Below are 15 crystals of space group Cmc2_1 with their band gap and volume per atom, as calculated in the unnamed plane-wave code with PBEsol. The mean atomic mass column is taken from the formula rather than from the calculations.

| crystal | mean atomic mass (u) | band gap (eV) | volume per atom (Å³) |
|---|---|---|---|
| Y2AlN3 | 41.14 | 1.6 | 14.57 |
| MoP2 | 52.63 | 0.0 | 14.36 |
| W4Si7 | 84.72 | 0.0 | 14.26 |
| Bi2SiO5 | 65.75 | 2.7 | 13.84 |
| AlIn2N3 | 49.77 | 0.9 | 13.55 |
| LaTaO4 | 63.98 | 3.4 | 13.49 |
| Zn4SO3 | 42.70 | 0.7 | 13.35 |
| Al2O3 | 20.39 | 4.2 | 13.26 |
| Ga2InN3 | 49.38 | 1.0 | 12.58 |
| MgZn3O4 | 35.56 | 1.3 | 11.80 |
| VZn2N3 | 37.29 | 1.2 | 11.33 |
| ScAl3N4 | 22.74 | 3.6 | 11.27 |
| GaAl3N4 | 25.84 | 3.5 | 10.69 |
| AlHO2 | 15.00 | 5.4 | 7.92 |
| B2O3 | 13.92 | 8.4 | 7.48 |

In terms of volume per atom, B2O3 sits at the low end with 7.48 Å³ and Y2AlN3 at the high end with 14.57 Å³. On the whole, the volume per atom and the mean atomic mass go up together: a larger volume per atom tends to come with a higher mean atomic mass. Y2AlN3 and LaTaO4 do not follow this. The volume per atom of Y2AlN3 is larger (14.57 Å³ versus 13.49 Å³), but its mean atomic mass of 41.14 u is lower than the 63.98 u of LaTaO4. With a volume per atom of 13.49 Å³ for LaTaO4 and 13.26 Å³ for Al2O3, the two are almost equal there, yet the mean atomic mass is 63.98 u against 20.39 u.